PBE calculations in the unnamed plane-wave code gave the density and birefringence listed here for 8 crystals that contain silver. The mean atomic mass follows directly from the formula.

| crystal | density (g/cm³) | birefringence, extraordinary less ordinary index | mean atomic mass (u) |
|---|---|---|---|
| AgBiO2 (R-3m) | 7.641 | -0.2833 | 87 |
| Ag2PtF6 (P-3m1) | 6.901 | -0.0399 | 58 |
| AgBr (rock salt) | 6.259 | 0.0000 | 94 |
| LaAgO2 (P6_3/mmc) | 5.864 | -0.0391 | 70 |
| ScAgO2 (P6_3/mmc) | 5.436 | -0.0829 | 46 |
| AgCl (rock salt) | 5.387 | 0.0000 | 72 |
| AgI (zinc blende) | 5.356 | 0.0000 | 117 |
| Cs2YAgF6 (Fm-3m) | 4.627 | 0.0000 | 58 |

Crystals with a higher birefringence mostly have a lower density. Compare AgBr and ScAgO2: the birefringence is 0.0000 against -0.0829, so higher for AgBr, but the density of AgBr, 6.259 g/cm³, is higher than the 5.436 g/cm³ of ScAgO2.